This table brings together the volume per atom and density of 16 crystals that contain niobium. The numbers come from calculations with PBE in VASP. With PBE, volumes are usually a bit larger than measured, so the densities here are likely a bit low.

\begin{tabular}{lrrr}
\hline
crystal & structure & volume per atom (Å³) & density (g/cm³) \\
\hline
Nb3N2 & R-3m & 12.574 & 8.10 \\
NbAl8CuRh2 & Cmmm & 18.016 & 4.44 \\
Zr2NbCN2 & P3m1 & 11.907 & 7.33 \\
ZrNbSiO6 & P3m1 & 9.998 & 5.69 \\
TaNbO4 & Cmmm & 12.161 & 7.69 \\
NbVO4 & Imm2 & 18.081 & 3.18 \\
Ta2Nb3C2N3 & Amm2 & 11.176 & 10.50 \\
Nb5VSn2 & P-4m2 & 18.264 & 8.56 \\
KNb2BiO6 & Pmm2 & 13.697 & 6.42 \\
Sr2ZrNbO6 & P4/mmm & 13.972 & 5.41 \\
NbWSb2 & P-6m2 & 20.677 & 10.45 \\
Zr4Nb2N3 & C2/m & 15.127 & 7.23 \\
TaNbP2 & P-6 & 18.165 & 7.67 \\
Ta3Nb4Ru7 & P4mm & 16.061 & 11.98 \\
Nb4As3P & C2 & 17.268 & 7.54 \\
Rb8NbGaO8 & C2/m & 23.716 & 3.79 \\
\hline
\end{tabular}

- The volume per atom spans from 9.998 Å³ for ZrNbSiO6 up to 23.716 Å³ for Rb8NbGaO8.
- We see no clear connection between the volume per atom and the density across these crystals.
- To get the density, divide the mean atomic mass by the volume per atom. If the mass is in u and the volume in Å³, a factor of 1.6605 converts the result to g/cm³.
- The mean volume per atom is 12.696 Å³ among the 4 crystals that contain nitrogen and 16.673 Å³ among the rest.